The table lists the maximum zone-centre phonon frequency without LO shift and elastic constant C12 of 11 crystals that contain copper, calculated with SevenNet-0 in SevenNet.

<table>
<tr><th>crystal</th><th>structure</th><th>max. phonon at Γ, no LO shift (cm⁻¹)</th><th>C12 (GPa)</th></tr>
<tr><td>CuSnO3</td><td>R-3</td><td>524</td><td>196.88</td></tr>
<tr><td>CuPt2Mo2</td><td>I4mm</td><td>233</td><td>174.80</td></tr>
<tr><td>Co2CuSn</td><td>Heusler</td><td>201</td><td>171.96</td></tr>
<tr><td>NiCu2Ag</td><td>F-43m</td><td>213</td><td>138.89</td></tr>
<tr><td>NbCu</td><td>R-3m</td><td>189</td><td>134.78</td></tr>
<tr><td>CuBiF4</td><td>R-3m</td><td>382</td><td>131.80</td></tr>
<tr><td>Al2Cu9Ru</td><td>P-3m1</td><td>269</td><td>111.32</td></tr>
<tr><td>ScAlCu2O4</td><td>P-3m1</td><td>733</td><td>76.15</td></tr>
<tr><td>SrGdCu10</td><td>P6/mmm</td><td>270</td><td>73.77</td></tr>
<tr><td>CuPSe2</td><td>R3m</td><td>324</td><td>71.36</td></tr>
<tr><td>MgCuBi</td><td>half-Heusler</td><td>164</td><td>48.83</td></tr>
</table>

The data give no consistent trend linking elastic constant C12 to maximum zone-centre phonon frequency without LO shift. The highest maximum zone-centre phonon frequency without LO shift is found for ScAlCu2O4, the lowest maximum zone-centre phonon frequency without LO shift for MgCuBi.